Crystals that contain scandium: density, shear modulus and longitudinal speed of sound

We calculated the density, shear modulus and longitudinal speed of sound of 13 crystals that contain scandium with LDA in GPAW 26.7.0, and the table summarizes the results. Keep in mind that the mean atomic mass is taken from the formula and is not an outcome of the calculations.

```
crystal      structure  density (g/cm³)  mean atomic mass (u)  shear modulus (GPa)  longitudinal speed of sound (km/s)
ScB2C2          P4/mbm              3.5                  18.1                126.0                              10.357
CuScO2            R-3m              4.8                  35.1                 48.0                               6.863
YScN2           P4/mmm              5.4                  40.5                149.9                               8.605
SrScGeH          P-6m2              4.4                  51.6                 32.5                               4.830
ScAs         rock salt              5.2                  59.9                 60.8                               5.902
ScRhS     half-Heusler              6.1                  60.0                 37.2                               5.651
Sc4SbAs3         Pm-3m              5.4                  65.8                 53.5                               5.514
ScNiSb    half-Heusler              7.1                  75.1                 78.3                               5.697
ScCd         CsCl type              6.5                  78.7                 36.5                               4.546
ScPdSb    half-Heusler              7.5                  91.0                 54.0                               5.062
ScPd3       Cu3Au type             10.2                  91.1                 77.0                               5.332
ScPt         CsCl type             11.8                 120.0                 44.9                               4.326
ScPtSb    half-Heusler              9.8                 120.6                 60.9                               4.671
```

The longitudinal speed of sound ranges from 4.326 km/s for ScPt to 10.357 km/s for ScB2C2. The longitudinal speed of sound and the mean atomic mass tend to move in opposite directions here: a higher longitudinal speed of sound usually comes with a lower mean atomic mass. Compare ScNiSb with SrScGeH. Although ScNiSb has the higher longitudinal speed of sound (5.697 km/s versus 4.830 km/s), its mean atomic mass of 75.1 u is higher than the 51.6 u of SrScGeH. Down the group, the longitudinal speed of sound falls steadily: ScNiSb 5.697 km/s, ScPdSb 5.062 km/s, ScPtSb 4.671 km/s.